## Computed minimum optical phonon frequency, degree of spin polarisation near the Fermi level and mean nearest-neighbour distance across crystals that contain bismuth

The table lists the minimum optical phonon frequency, degree of spin polarisation near the Fermi level and mean nearest-neighbour distance of 8 crystals that contain bismuth, calculated with PBEsol in the unnamed plane-wave code.

```
crystal    structure  min. optical phonon at Γ (cm⁻¹)  degree of spin polarisation (%)  mean nearest-neighbour distance (Å)
BiFeO3           R3c                             89.7                               64                                2.007
ScFeBi2O6     P4/mmm                           −200.7                               77                                2.068
Ba2FeBiO6      Fm-3m                             56.9                               89                                2.121
Gd2BiN        P4/nmm                             43.9                               60                                2.495
Gd4BiSbN4     P4/mmm                             27.7                               35                                2.500
Gd4BiSbC4     P4/mmm                           −349.6                                6                                2.569
RbFe2Bi2      I4/mmm                             58.3                               11                                2.799
FeBi2         I4/mcm                            −35.1                               60                                2.889
```

Crystals with a higher degree of spin polarisation near the Fermi level tend to have a smaller mean nearest-neighbour distance. A departure from this pattern appears for Ba2FeBiO6 and BiFeO3. The degree of spin polarisation near the Fermi level is higher for Ba2FeBiO6 (89 %) than for BiFeO3 (64 %), yet the mean nearest-neighbour distance is larger for Ba2FeBiO6 (2.121 Å) than for BiFeO3 (2.007 Å). The highest degree of spin polarisation near the Fermi level in the table belongs to Ba2FeBiO6, at 89 %, and the lowest degree of spin polarisation near the Fermi level to Gd4BiSbC4, at 6 %.

In the table, imaginary phonon frequencies are listed as negative values. Their presence means that the structure is unstable in the given arrangement.